Calculated work function and net spin moment per atom for films with (10-10) faces that contain palladium

Using VASP 6.6.1 with PBEsol, we calculated the work function and net spin moment per atom of 10 films with (10-10) faces that contain palladium. The table summarises these values.

```
crystal          crystal structure                    film  work function (eV)  net moment per atom (μB)
CoPdSn2(10-10)               P-3m1                   3.4 Å                 4.4                     0.268
CrPdSiSb(10-10)                  –  7 Å, Si at the surface                 4.5                     0.780
MnPdGe(10-10)                P-62m                  10.2 Å                 4.6                     1.184
FePd(10-10)                   R-3m                   4.6 Å                 4.7                     1.665
CrPdSb2(10-10)                   –  7 Å, Sb at the surface                 4.7                     0.764
MnPdTe2(10-10)               P-3m1                  10.7 Å                 4.8                     0.895
CrPdSbAs(10-10)                  –  7 Å, As at the surface                 4.9                     0.690
NiPd(10-10)                   R-3m                   5.4 Å                 4.9                     0.567
CrPdSbP(10-10)                   –   7 Å, P at the surface                 4.9                     0.638
CoPd(10-10)                      –  9 Å, Co at the surface                 5.0                     1.118
```

For this set of crystals, the net spin moment per atom and the work function vary without any clear link between them. For the net spin moment per atom, the two extremes are FePd(10-10), at 1.665 μB, and CoPdSn2(10-10), at 0.268 μB.